Results for crystals of space group R-3m that contain fluorine: minimum direct gaps

We computed minimum direct gaps with r2SCAN in GPAW 26.7.0 for 11 crystals of space group R-3m that contain fluorine, and the table gives the results. The geometries come from an earlier relaxation with PBEsol. The mean atomic mass in the table is not a calculated result: it follows directly from the chemical formula.

| crystal | minimum direct gap (eV) | mean atomic mass (u) |
|---|---|---|
| SrPbF4 | 5.4 | 61.8 |
| SrCaF4 | 7.9 | 33.9 |
| CsYF4 | 8.0 | 49.6 |
| CsIF2 | 3.2 | 74.5 |
| LiAgF2 | 3.6 | 38.2 |
| Li3AgF4 | 2.9 | 25.6 |
| CsLuF4 | 6.9 | 64.0 |
| KAsF6 | 5.9 | 28.5 |
| KLuF4 | 7.0 | 48.3 |
| KYF4 | 8.0 | 34.0 |
| BaSrF4 | 7.5 | 50.2 |

There is no obvious pattern linking the mean atomic mass to the minimum direct gap in these results.